## Crystals that contain nickel: calculated density and mean nearest-neighbour distance

The following table gives calculated density and mean nearest-neighbour distance for 18 crystals that contain nickel. The calculations used MACE-MPA-0 and were carried out in MACE. Unlike the other columns, the mean atomic mass needs no calculation, since the formula alone determines it.

```
crystal        structure  density (g/cm³)  mean atomic mass (u)  mean nearest-neighbour distance (Å)
MgNiO2              P3m1            4.919                 28.75                                2.124
Sr2FeNiO6         P4/mmm            5.357                 38.58                                2.078
AlNi                P3m1            5.554                 42.84                                2.447
NiS            NiAs type            5.595                 45.38                                2.381
Y3Al3NiPd2           P-6            5.767                 68.80                                2.760
AlCoNi4Si4          Cmmm            6.442                 43.30                                2.389
MgNi2Ge          Heusler            6.830                 53.58                                2.567
AlNiCu2            F-43m            7.339                 53.19                                2.501
AlNi2Ag             P3m1            7.670                 63.06                                2.526
Fe6CoNi           P4/mmm            7.987                 56.59                                2.478
Fe6Ni2As3P            Pm            8.017                 59.02                                2.299
MnFe4CoNi2        P4/mmm            8.194                 56.83                                2.462
CoNi3SiGe           P3m1            8.242                 55.95                                2.344
Ni3PtSi4              R3            8.293                 60.44                                2.369
Co3Ni             I4/mmm            8.926                 58.87                                2.491
Ni3Cu3Sn2           Amm2            9.199                 75.52                                2.572
Ni3Sb              Fm-3m            9.543                 74.46                                2.563
Hf2Ni       antifluorite           11.552                138.56                                2.687
```

In most rows, a higher mean atomic mass is paired with a larger mean nearest-neighbour distance. Treat this as a tendency, not a rule. When Ni3PtSi4 and AlNiCu2 are compared, the tendency is reversed: Ni3PtSi4 has the higher mean atomic mass, 60.44 u against 53.19 u, yet its mean nearest-neighbour distance is smaller, 2.369 Å against 2.501 Å. The mean nearest-neighbour distance spans a range from 2.078 Å for Sr2FeNiO6 up to 2.760 Å for Y3Al3NiPd2.